**Point defects in crystals that contain oxygen, calculated gap between filled and empty levels and distance to the site's neighbours**

This page collects calculated gap between filled and empty levels and distance to the site's neighbours for 6 point defects in crystals that contain oxygen. The calculations used r2SCAN+rVV10 in the unnamed plane-wave code.

```
crystal  crystal structure                      defect  gap between filled and empty levels (eV)  mean distance to neighbours (Å)
Nb2O5                 C2/c  Sb-doped, cell of 42 atoms                                      3.14                           1.9840
PbTiO3                P4mm  Mn-doped, cell of 40 atoms                                      1.51                           1.8862
GeO2                rutile                      25% Pb                                      1.24                           2.0962
AlCuO2            P6_3/mmc  Pd-doped, cell of 32 atoms                                      0.13                           1.9901
TiO2              I4_1/amd                     12.5% H                                      0.00                           2.0026
AlAgO2            P6_3/mmc  Pb-doped, cell of 32 atoms                                      0.00                           2.2929
```

In this table, the distance to the site's neighbours tends to drop as the gap between filled and empty levels rises. Sb-doped Nb2O5 and Mn-doped PbTiO3 go against this tendency. Sb-doped Nb2O5 has the larger gap between filled and empty levels (3.14 eV against 1.51 eV), but its distance to the site's neighbours is larger (1.9840 Å against 1.8862 Å).